# Surface energy and mean nearest-neighbour distance of films that contain indium

This page collects calculated surface energy and mean nearest-neighbour distance for 9 films that contain indium. The calculations used PET-MAD-S 1.6 in UPET 0.3.1.

| crystal | crystal structure | film | surface energy (J/m²) | mean nearest-neighbour distance (Å) |
|---|---|---|---|---|
| In2CS(11-20) | R3m | 5.7 Å | 1.0 | 2.235 |
| GaInS3(110) | C2/m | 11.0 Å | 0.7 | 2.297 |
| AlGaIn2P4(010) | Cm | 6.0 Å | 0.9 | 2.389 |
| InCuSe2(110) | I-42d | 10.2 Å | 0.4 | 2.430 |
| AlInSbP(11-20) | P3m1 | 4.3 Å | 0.4 | 2.439 |
| In4CuAu(100) | I422 | 10.2 Å | 0.6 | 2.745 |
| GaInTe2(11-20) | R-3m | 6.4 Å | 0.3 | 2.823 |
| In2Ag(101) | I4/mcm | 11.1 Å | 0.6 | 2.875 |
| AlIn6(100) | C2/m | 11.7 Å | 0.3 | 3.063 |

AlIn6(100) has the largest mean nearest-neighbour distance here (3.063 Å). In2CS(11-20) has the smallest (2.235 Å). Crystals with a larger mean nearest-neighbour distance mostly have a lower surface energy. In4CuAu(100) breaks the pattern when set beside InCuSe2(110). Its mean nearest-neighbour distance is larger (2.745 Å against 2.430 Å). Its surface energy, however, is higher (0.6 J/m² against 0.4 J/m²).